All values in the table are calculated results: the density of states near the Fermi level, mean nearest-neighbour distance and work function of 6 films that contain bismuth, obtained with vdW-DF-cx in SIESTA.

```
crystal,crystal structure,film,DOS within 0.2 eV of the Fermi level (states/eV per atom),mean nearest-neighbour distance (Å),work function (eV)
Ga2BiSb(100),–,"11 Å, Bi at the surface",0.33,2.8941,3.803
VAlBi(0001),P3_112,4.8 Å,0.74,2.5625,3.811
YBi(110),rock salt,13.2 Å,0.27,3.0870,3.617
SrBi3(111),Cu3Au type,8.6 Å,0.61,3.4784,3.558
GaBi(110),zinc blende,6.7 Å,0.13,2.7792,4.078
LuBi(001),rock salt,15.3 Å,0.15,3.0344,3.872
```

Of all the crystals in the table, SrBi3(111) has the largest mean nearest-neighbour distance (3.4784 Å) and VAlBi(0001) the smallest (2.5625 Å). Most of the time, the crystals whose mean nearest-neighbour distance is larger are the ones whose work function is smaller. One case that goes against this is GaBi(110) compared with VAlBi(0001). With a mean nearest-neighbour distance of 2.7792 Å against 2.5625 Å, GaBi(110) has the larger mean nearest-neighbour distance, but its work function of 4.078 eV is larger than the 3.811 eV of VAlBi(0001).